This table holds work function and mean nearest-neighbour distance for 14 films that contain platinum. The values come from PBE calculations in VASP.

| crystal | crystal structure | film | work function (eV) | mean nearest-neighbour distance (Å) |
|---|---|---|---|---|
| Pt3W(100) | I4/mmm | 3.9 Å | 5.50 | 2.605 |
| ZnNiCuPt(110) | Pmm2 | 8.7 Å | 5.01 | 2.571 |
| CoNiPt2Si2(11-20) | R3m | 5.8 Å | 4.98 | 2.296 |
| PdPtSi(110) | half-Heusler | 8.1 Å | 4.97 | 2.440 |
| CoPtSeO(11-20) | R3m | 7.9 Å | 4.94 | 2.032 |
| PtTe2(10-10) | CdI2 type | 10.5 Å | 4.86 | 2.675 |
| Al2CoPtRu2(110) | P4mm | 8.2 Å | 4.82 | 2.480 |
| PtAs2(11-20) | CdI2 type | 9.0 Å | 4.76 | 2.491 |
| NiCu2Pt(010) | C2/m | 8.0 Å | 4.72 | 2.506 |
| Ni3Pd2PtSi3(010) | Amm2 | 15.9 Å | 4.72 | 2.361 |
| NiPtSiGe(010) | P2_1/m | 5.4 Å | 4.68 | 2.327 |
| VNiPt(010) | Imm2 | 7.3 Å | 4.55 | 2.509 |
| GaInPt(110) | half-Heusler | 6.6 Å | 4.35 | 2.656 |
| HfPtSi(110) | half-Heusler | 6.5 Å | 4.13 | 2.546 |

Knowing the mean nearest-neighbour distance of a crystal in this table says little about its work function. The work function is largest for Pt3W(100) (5.50 eV) and smallest for HfPtSi(110) (4.13 eV).